Here are 13 nitrogen vacancies with their maximum gap near the Fermi level and outward shift of the neighbours. These values come from PBEsol calculations run in VASP 6.6.1.

```
crystal          crystal structure                                                    defect  max. gap near the Fermi level (eV)  mean outward shift of neighbours (Å)
Sc3Al3GaIn4BN12                 P3                 N vacancy (site 1 of 8), cell of 23 atoms                                0.67                                  0.51
InAlN2                       I-42d                               N vacancy, cell of 31 atoms                                1.61                                  0.19
Al2B3N5                         Cm                 N vacancy (site 1 of 5), cell of 29 atoms                                1.77                                  0.16
MgSnN2                         R3m       N vacancy (next to 3 Mg and 1 Sn), cell of 27 atoms                                0.73                                  0.13
Y2ScAlN4                      P2/m  N vacancy (next to 1 Al, 2 Sc and 3 Y), cell of 31 atoms                                0.56                                  0.06
GaIn3N4                       P3m1                 N vacancy (site 3 of 4), cell of 31 atoms                                0.68                                  0.00
Sc2AlIn2N5                    Imm2                 N vacancy (site 1 of 5), cell of 29 atoms                                0.65                                 -0.02
Ga3In2N5                        C2                 N vacancy (site 2 of 3), cell of 29 atoms                                1.72                                 -0.04
Ga3InN4                       P3m1                 N vacancy (site 1 of 4), cell of 31 atoms                                1.18                                 -0.08
Ge2SiN4                      I-42d                               N vacancy, cell of 27 atoms                                1.01                                 -0.08
Si3N4                         P31c                 N vacancy (site 3 of 4), cell of 27 atoms                                1.19                                 -0.08
Si5GeN8                         Pm                 N vacancy (site 7 of 8), cell of 27 atoms                                1.23                                 -0.08
GaInN2                         R3m       N vacancy (next to 1 Ga and 3 In), cell of 27 atoms                                1.37                                 -0.08
```

If you sort by maximum gap near the Fermi level, the N vacancy in Al2B3N5 comes out on top with 1.77 eV and the N vacancy in Y2ScAlN4 at the bottom with 0.56 eV. There is no clear trend linking outward shift of the neighbours and maximum gap near the Fermi level among the entries here. The mean maximum gap near the Fermi level is 0.63 eV for the 3 crystals that contain scandium and 1.25 eV for all the others.